We calculated the distance to the site's neighbours and change in volume per atom of 9 point defects in crystals that contain germanium at the PBEsol level with ABINIT 10.8.3. The values are listed in the table below.

```
crystal    crystal structure                                          defect  mean distance to neighbours (Å)  change in volume (%)
GeSn             zinc blende                                           25% P                           2.6359                −0.021
Si4GeSn3               P-43m                                          25% Ga                           2.5781                 1.385
Sr6SiGeO2               Imm2                                           25% N                           2.5024                 1.225
Si7Ge5                  P3m1                                          20% Al                           2.4956                 0.528
Ge                   diamond                                        12.5% Al                           2.4668                 1.225
SiGeN2O                   Cm                                           25% S                           2.2907                16.653
Si2GeC                  P3m1                                           25% P                           2.2542                −1.582
HfGeO4                  Cmmm  25% F, −0.8% biaxial strain in the (010) plane                           2.0774                −0.038
Ge3Sn3N8                  Pm                                         12.5% C                           2.0453                 2.508
```

Across the table, the change in volume per atom is largest for SiGeN2O with 25% S (16.653 %) and smallest for Si2GeC with 25% P (−1.582 %). For the crystals considered here, knowing the change in volume per atom gives little indication of the distance to the site's neighbours. Taking the 3 entries that contain oxygen separately, we obtain a mean change in volume per atom of 5.947 %, against 0.674 % for the rest of the table.